The table below lists the defect formation energy and maximum shift of a host atom of 8 oxygen interstitials in crystals that contain nitrogen, calculated with MACE-MPA-0 in MACE.

| crystal | crystal structure | defect | defect formation energy (eV) | max. shift of a host atom (Å) |
|---|---|---|---|---|
| Nb2N | P-31m | O interstitial, cell of 28 atoms | −1.97 | 0.06 |
| Ti5Ge3N | P6_3/mcm | O interstitial, cell of 37 atoms | −1.58 | 2.14 |
| YInN2 | R-3m | O interstitial, cell of 29 atoms | −0.16 | 0.63 |
| TaNbCN | R3m | O interstitial, cell of 29 atoms | −0.10 | 0.35 |
| YScN2 | Pmmn | O interstitial, cell of 33 atoms | −0.08 | 0.59 |
| TaN | WC type | O interstitial, cell of 37 atoms | 0.53 | 0.14 |
| ScGaN2 | R-3m | O interstitial, cell of 29 atoms | 0.81 | 0.68 |
| Al5GaN6 | P3m1 | O interstitial, cell of 49 atoms | 1.25 | 0.54 |

Sorting the crystals by defect formation energy did not bring the maximum shift of a host atom into any clear order. At the top of the range for maximum shift of a host atom was the O interstitial in Ti5Ge3N with 2.14 Å. At the bottom was the O interstitial in Nb2N with 0.06 Å.

We considered neutral defects only, with energies given for exchange of atoms with the pure elements.